What follows is a table of 9 crystals of two elements. The Debye temperature and bulk modulus in it were calculated at the PET-OMAD-S level with UPET 0.3.1.

```
crystal             elastic Debye temperature (K)  bulk modulus (GPa)
NbW3 (Fm-3m)                                321.6               257.5
AgRh3 (Cu3Au type)                          391.7               230.7
AuPt (WC type)                              202.8               229.1
SiC (P-6m2)                                 988.9               191.2
IrPb (R-3m)                                 148.2               141.1
Al3Ir (P-6m2)                               296.4               113.8
NbAl5 (R-3c)                                591.6               100.9
ScTi7 (P-6m2)                               374.4                98.2
Si5Pb (P2/m)                                339.0                71.1
```

In this table I can't see any clear relation between bulk modulus and Debye temperature. The highest bulk modulus in the table belongs to NbW3 (257.5 GPa). The lowest belongs to Si5Pb (71.1 GPa).